### Values of heat capacity at 300 K, Debye temperature and density for a set of crystals that contain lanthanum

For 8 crystals that contain lanthanum, I calculated the heat capacity at 300 K, Debye temperature and density with PBEsol in VASP 6.6.1, and the results are in the table below. Only the mean atomic mass is not a result of the calculations, since it follows from the formula.

```
crystal    structure  isobaric heat capacity at 300 K (J/(K·mol of atoms))  elastic Debye temperature (K)  mean atomic mass (u)  density (g/cm³)
LaPd3     Cu3Au type                                                    25                          288.1                   115             10.6
La2PTe        P4/mmm                                                    25                          267.3                   109              6.1
LaGe            Pnma                                                    25                          274.9                   106              6.8
La3YAs4        Pm-3m                                                    24                          293.6                   101              6.1
La2PSe        P4/mmm                                                    24                          300.9                    97              6.0
La4AsP3        Pm-3m                                                    24                          313.5                    90              5.5
LaCu2Si2        Fmmm                                                    23                          441.6                    64              6.4
LaYV2O8        I-4m2                                                    19                          420.7                    38              4.5
```

The highest Debye temperature belongs to LaCu2Si2 (441.6 K), while La2PTe has the lowest (267.3 K). On the whole, the heat capacity at 300 K falls as the Debye temperature rises in this table. Against this, LaCu2Si2 has a higher Debye temperature than LaYV2O8 (441.6 K against 420.7 K), while its heat capacity at 300 K is higher: 23 J/(K·mol of atoms) against 19 J/(K·mol of atoms).